## Calculated effective electron mass, effective hole mass and lattice parameter a, crystals of space group P3m1 that contain tellurium

We calculate effective electron mass, effective hole mass and lattice parameter a for 13 crystals of space group P3m1 that contain tellurium with LDA, running GPAW 26.7.0, and list the results below.

| crystal | electron mass (mₑ) | hole mass (mₑ) | a (Å) |
|---|---|---|---|
| Mo2Te3Se | 0.45 | 1.9 | 3.41 |
| WMoTeS3 | 0.54 | 0.9 | 3.20 |
| Mg6Te2SeS3 | 0.22 | 0.5 | 4.18 |
| MgZnTe2 | 0.11 | 0.3 | 4.34 |
| Al3GaTe2Se2 | 0.45 | 0.3 | 3.87 |
| Zn6Te2SeS3 | 0.12 | 0.3 | 3.93 |
| ZnBeCdTe3 | 0.11 | 0.2 | 4.21 |
| MgZn2Te3 | 0.10 | 0.2 | 4.30 |
| MgZnCd2Te4 | 0.10 | 0.2 | 4.42 |
| MgCd2Te3 | 0.09 | 0.2 | 4.51 |
| Zn5HgTe6 | 0.06 | 0.2 | 4.28 |
| ZnCdTe2 | 0.07 | 0.2 | 4.35 |
| AlGa3Te2Se2 | 0.10 | 0.2 | 3.87 |

- MgCd2Te3 has the largest lattice parameter a in the table, at 4.51 Å, and WMoTeS3 the smallest, at 3.20 Å.
- The lattice parameter a and the effective electron mass tend to move in opposite directions: a larger lattice parameter a usually comes with a smaller effective electron mass.
- MgZnCd2Te4 and Zn5HgTe6 do not fit the tendency. With the larger lattice parameter a (4.42 Å against 4.28 Å), MgZnCd2Te4 still has the larger effective electron mass (0.10 mₑ against 0.06 mₑ).
- The 5 crystals that contain magnesium have a mean lattice parameter a of 4.35 Å. The others average 3.89 Å.